Films with (110) faces: calculated electron affinity, surface energy and band gap

The table lists 10 films with (110) faces with their electron affinity, surface energy and band gap, calculated with PBEsol in Quantum ESPRESSO.

| crystal | crystal structure | film | electron affinity (eV) | surface energy (J/m²) | band gap (eV) |
|---|---|---|---|---|---|
| RbK2Cl3(110) | I4/mmm | 9.5 Å | 1.24 | 0.120 | 4.90 |
| Cs2NiF6(110) | Fm-3m | 12.5 Å | 5.89 | 0.162 | 1.48 |
| Cs2PtH6(110) | Fm-3m | 9.4 Å | 1.47 | 0.174 | 3.70 |
| ZnSe(110) | zinc blende | 6.0 Å | 3.73 | 0.447 | 1.93 |
| InAs(110) | zinc blende | 10.7 Å | 4.24 | 0.550 | 0.62 |
| Ta2O5(110) | Cmmm | 3.7 Å | 3.92 | 0.637 | 2.89 |
| HfTiO4(110) | C2/m | 10.9 Å | 4.02 | 0.718 | 3.28 |
| AlP(110) | zinc blende | 5.8 Å | 5.26 | 1.062 | 0.33 |
| ZnBe3O4(110) | Amm2 | 6.4 Å | 3.57 | 1.317 | 2.52 |
| BP(110) | zinc blende | 9.6 Å | 5.17 | 2.203 | 0.40 |

The largest band gap belongs to RbK2Cl3(110), at 4.90 eV. The smallest belongs to AlP(110), at 0.33 eV. The band gap and the electron affinity tend to move in opposite directions: a larger band gap usually means a smaller electron affinity. Cs2NiF6(110) and BP(110) go against this tendency: Cs2NiF6(110) has the larger band gap (1.48 eV against 0.40 eV), yet its electron affinity, 5.89 eV, is larger than that of BP(110), 5.17 eV.